The table lists ionisation energy and minimum direct gap for 10 films that contain titanium. All values were calculated with HSE06 in VASP 6.6.1. These calculations start from structures relaxed with PBEsol.

```
crystal            crystal structure                    film  ionisation energy (eV)  minimum direct gap (eV)
Ti3Sn3Se2S10(110)                  –  8 Å, Se at the surface                   6.550                    1.329
TiPtSi(010)                     Pnma                   3.8 Å                   4.558                    0.224
TiC(110)                 zinc blende                  14.9 Å                   3.915                    0.922
Cs2TiCl6(111)                  Fm-3m                   5.9 Å                   7.602                    3.774
BaTiSe3(11-20)                  P3m1                   9.0 Å                   4.368                    1.660
TiSnS4(110)                     Imma                  10.0 Å                   6.763                    1.688
TiO2(001)                       Pbcn                  12.2 Å                   7.866                    3.941
ZrTiS4(010)                   P2_1/m                   5.5 Å                   6.647                    1.341
TiSiC2(11-20)                    R3m                   6.3 Å                   4.656                    1.758
TiGeO4(001)                   P2_1/c                   7.4 Å                   7.765                    3.616
```

The ionisation energy and the minimum direct gap tend to rise together in this table. Compare Ti3Sn3Se2S10(110) with BaTiSe3(11-20). The ionisation energy of Ti3Sn3Se2S10(110) is higher: 6.550 eV against 4.368 eV. The minimum direct gap of Ti3Sn3Se2S10(110) is smaller: 1.329 eV against 1.660 eV. Of the crystals in the table, TiO2(001) has the highest ionisation energy, at 7.866 eV. The lowest ionisation energy belongs to TiC(110), at 3.915 eV.